# A table of electron affinity, ionisation energy and band gap for films with (100) faces

The values in the following table, the electron affinity, ionisation energy and band gap of 8 films with (100) faces, were obtained from vdW-DF-C09 calculations in SIESTA 5.4.2. The geometries were taken from an earlier relaxation with PBE, a method different from the one used here.

<table>
<tr><th>crystal</th><th>crystal structure</th><th>film</th><th>electron affinity (eV)</th><th>ionisation energy (eV)</th><th>band gap (eV)</th></tr>
<tr><td>TiWO5(100)</td><td>Pmn2_1</td><td>3.8 Å</td><td>4.2</td><td>6.8</td><td>2.6</td></tr>
<tr><td>ZrHfO4(100)</td><td>I-4m2</td><td>8.0 Å</td><td>2.9</td><td>6.7</td><td>3.8</td></tr>
<tr><td>ScInO3(100)</td><td>C2/m</td><td>5.8 Å</td><td>4.2</td><td>6.0</td><td>1.8</td></tr>
<tr><td>Sr2ZrTiO6(100)</td><td>I4/m</td><td>8.5 Å</td><td>3.0</td><td>5.9</td><td>2.9</td></tr>
<tr><td>Al3AsP2(100)</td><td>I-4m2</td><td>7.9 Å</td><td>4.3</td><td>5.5</td><td>1.2</td></tr>
<tr><td>BaFe2P2O8(100)</td><td>P-1</td><td>8.1 Å</td><td>4.3</td><td>4.6</td><td>0.3</td></tr>
<tr><td>CdSn2O3(100)</td><td>C2/m</td><td>4.6 Å</td><td>3.4</td><td>4.3</td><td>1.0</td></tr>
<tr><td>Cs2S3(100)</td><td>Cmc2_1</td><td>7.8 Å</td><td>2.0</td><td>3.8</td><td>1.8</td></tr>
</table>

The band gap and the ionisation energy largely go together: a larger band gap usually comes with a higher ionisation energy. Not every pair fits, however. Compared with BaFe2P2O8(100), Cs2S3(100) has the larger band gap, 1.8 eV against 0.3 eV, and still its ionisation energy of 3.8 eV is lower than the 4.6 eV of BaFe2P2O8(100).